### Calculated values of bulk modulus, longitudinal speed of sound and mean nearest-neighbour distance for crystals that contain gallium

The following table holds the bulk modulus, longitudinal speed of sound and mean nearest-neighbour distance of 11 crystals that contain gallium. Each value was obtained from a MACE-MPA-0+D3(BJ) calculation in MACE.

```
crystal             bulk modulus (GPa)  longitudinal speed of sound (km/s)  mean nearest-neighbour distance (Å)
AlGa3In2Sb5As (Cm)               52.65                                 4.0                                 2.62
GaIn3As4 (Amm2)                  58.19                                 4.0                                 2.56
GaSb (wurtzite)                  55.70                                 4.1                                 2.65
GaAs (wurtzite)                  76.40                                 4.8                                 2.46
GaInCu2O4 (P-3m1)               132.38                                 5.5                                 1.92
GaInCu2O4 (P2/m)                134.55                                 5.6                                 1.91
Al4GaIn5P10 (Pm)                 83.28                                 5.8                                 2.41
Al3Ga2InAs2P4 (P1)               88.31                                 6.1                                 2.39
CaAlGa3O7 (P1)                   99.79                                 6.1                                 1.85
AlGaPN (P3m1)                    93.08                                 6.2                                 2.03
VGaO4 (Cmmm)                    190.07                                 7.8                                 1.90
```

The bulk modulus and the mean nearest-neighbour distance broadly run in opposite directions. The tendency does not hold for GaInCu2O4 (P2/m) and CaAlGa3O7. Although the bulk modulus is higher for GaInCu2O4 (P2/m), at 134.55 GPa compared with 99.79 GPa, its mean nearest-neighbour distance of 1.91 Å is larger than the 1.85 Å of CaAlGa3O7. The mean nearest-neighbour distance ranges from 1.85 Å for CaAlGa3O7 to 2.65 Å for GaSb.